Results: maximum atomic spin moment and maximum gap near the Fermi level of point defects in crystals that contain oxygen

Below are the maximum atomic spin moment and maximum gap near the Fermi level of 9 point defects in crystals that contain oxygen. Every value was computed with RPBE using SIESTA. Structures were not relaxed in these runs but taken from a prior relaxation with LDA.

| crystal | crystal structure | defect | max. spin moment of an atom (μB) | max. gap near the Fermi level (eV) |
|---|---|---|---|---|
| Sr3Ca2O5 | C2/m | Sr vacancy (site 1 of 2), cell of 29 atoms | 0.267 | 3.89 |
| BaTiO3 | Amm2 | Ti vacancy, +2.4% biaxial strain in the (001) plane, cell of 29 atoms | 0.389 | 2.52 |
| LaYO3 | P2_1/m | La vacancy, cell of 29 atoms | 0.408 | 3.98 |
| SnSiO4 | Pc | Al-doped, cell of 24 atoms | 0.450 | 1.45 |
| YInCdO4 | R3m | In vacancy, cell of 27 atoms | 0.511 | 1.62 |
| LaAlO3 | R-3c | 8.33% N | 0.586 | 2.56 |
| TaNbO5 | Pmn2_1 | 5% N | 0.787 | 0.36 |
| Ba3ZrHf2O9 | P4/mmm | V-doped, cell of 30 atoms | 0.901 | 1.27 |
| KLiMnO2 | C2/m | O vacancy (5-fold site), cell of 29 atoms | 4.474 | 0.47 |

On the whole, crystals with a larger maximum gap near the Fermi level have a smaller maximum atomic spin moment, though the trend is not strict. One exception is LaAlO3 with 8.33% N against Al-doped SnSiO4: LaAlO3 with 8.33% N has the larger maximum gap near the Fermi level (2.56 eV against 1.45 eV), yet its maximum atomic spin moment is larger, at 0.586 μB compared with 0.450 μB. In this set, TaNbO5 with 5% N has the smallest maximum gap near the Fermi level, at 0.36 eV, and the La vacancy in LaYO3 the largest maximum gap near the Fermi level, at 3.98 eV.